# Calculated density of states near the Fermi level and net spin moment per atom of crystals that contain nitrogen

The following table holds the density of states near the Fermi level and net spin moment per atom of 11 crystals that contain nitrogen. The values come from calculations in SIESTA with LDA. Unlike the other columns, the mean atomic mass comes directly from the formula.

| crystal | structure | DOS within 0.2 eV of the Fermi level (states/eV per atom) | net moment per atom (μB) | mean atomic mass (u) |
|---|---|---|---|---|
| TiCrN2 | P4/mmm | 0.5 | 0.55 | 32.0 |
| Mn2GaNiN | P4/mmm | 0.6 | 0.58 | 50.5 |
| TiVN2 | P-3m1 | 0.8 | 0.00 | 31.7 |
| Hf2Ti2N3 | R3m | 0.7 | 0.00 | 70.7 |
| HfTaCrN3 | P3m1 | 0.4 | 0.32 | 75.6 |
| TiCrCN | P4/mmm | 0.7 | 0.45 | 31.5 |
| Hf2Ru3N5 | I4/mmm | 0.7 | 0.12 | 73.0 |
| Hf3VCN3 | Amm2 | 0.4 | 0.01 | 80.1 |
| TiWCN | P3m1 | 0.5 | 0.00 | 64.4 |
| ZrVN2 | Pmmn | 0.6 | 0.00 | 42.5 |
| Zr2HfVN4 | Pmm2 | 0.5 | 0.00 | 58.5 |

The table shows no clear relation between the density of states near the Fermi level and the net spin moment per atom. For the 3 crystals that contain chromium, the mean net spin moment per atom is 0.44 μB. The remaining entries average 0.09 μB.